## Sheets that contain tellurium and their calculated electron affinity, minimum direct gap and ionisation energy

The table below gives electron affinity, minimum direct gap and ionisation energy for 12 sheets that contain tellurium. All values were obtained from LDA calculations carried out in CP2K. Prior to these calculations, the structures were relaxed with r2SCAN+D3(BJ).

| crystal | form | electron affinity (eV) | minimum direct gap (eV) | ionisation energy (eV) |
|---|---|---|---|---|
| Sb6Te7Se2 | 2 layers | 4.707 | 0.46 | 5.164 |
| Bi2Te3 | 3 layers | 4.746 | 0.52 | 5.261 |
| Bi3SbTe6 | 2 layers | 4.708 | 0.57 | 5.282 |
| Bi5SbTe9 | 2 layers | 4.735 | 0.58 | 5.315 |
| GeBiTe3 | 3 layers | 4.705 | 0.64 | 5.193 |
| In2Bi2Sb2Te9 | single layer | 4.959 | 0.69 | 5.342 |
| BiSb5Te9 | single layer | 4.582 | 0.93 | 5.252 |
| MoTe4Br | 2 layers | 4.206 | 0.95 | 5.153 |
| Bi2Sb2Te5Se | single layer | 4.729 | 1.00 | 5.397 |
| Mo5Te2Se8 | 2 layers | 3.951 | 1.35 | 5.088 |
| GaTe | single layer | 3.729 | 1.43 | 5.161 |
| Mo2TeS3 | single layer | 4.074 | 1.54 | 5.527 |

The minimum direct gap ranges from 0.46 eV for Sb6Te7Se2 to 1.54 eV for Mo2TeS3. In general, the electron affinity is smaller where the minimum direct gap is larger, with some exceptions. An example that departs from the trend is In2Bi2Sb2Te9. Its minimum direct gap of 0.69 eV lies above the 0.46 eV of Sb6Te7Se2, yet its electron affinity is larger: 4.959 eV against 4.707 eV. A mean minimum direct gap of 1.28 eV is found for the 3 crystals that contain molybdenum, compared with 0.76 eV for the rest.